**Overview of change in volume per atom, density of states near the Fermi level and distance to the site's neighbours in point defects in crystals that contain nitrogen**

The table lists the change in volume per atom, density of states near the Fermi level and distance to the site's neighbours of 8 point defects in crystals that contain nitrogen, calculated with PBE in VASP 6.6.1.

| crystal | crystal structure | defect | change in volume (%) | DOS within 0.4 eV of the Fermi level (states/eV per atom) | mean distance to neighbours (Å) |
|---|---|---|---|---|---|
| Hf2Ti2CN | Pm | 25% V | -4.53 | 0.541 | 2.0880 |
| TiN | rock salt | V-doped, cell of 32 atoms | -0.55 | 0.439 | 2.1180 |
| Ti4AlN5 | R-3m | 20% O | 0.96 | 0.345 | 2.2170 |
| WMoN2 | P3m1 | 25% B | 2.69 | 0.336 | 2.2290 |
| TaNbVN3 | P3m1 | 16.7% O | 1.11 | 0.275 | 2.2386 |
| Hf3NbN4 | Pm-3m | 8.33% Zr | 0.29 | 0.387 | 2.2907 |
| TaNbCN | P3m1 | 11.1% H | 0.23 | 0.462 | 2.3144 |
| Hf4C3N | R-3m | 6.25% Zr | 0.27 | 0.153 | 2.3433 |

Where the density of states near the Fermi level is higher, the change in volume per atom is usually smaller. The tendency does not hold for Ti4AlN5 with 20% O and Hf4C3N with 6.25% Zr. With 0.345 states/eV per atom against 0.153 states/eV per atom, Ti4AlN5 with 20% O leads in density of states near the Fermi level, while its change in volume per atom of 0.96 % is larger than the 0.27 % of Hf4C3N with 6.25% Zr. Of all entries, Hf2Ti2CN with 25% V has the highest density of states near the Fermi level, 0.541 states/eV per atom, and Hf4C3N with 6.25% Zr the lowest, 0.153 states/eV per atom.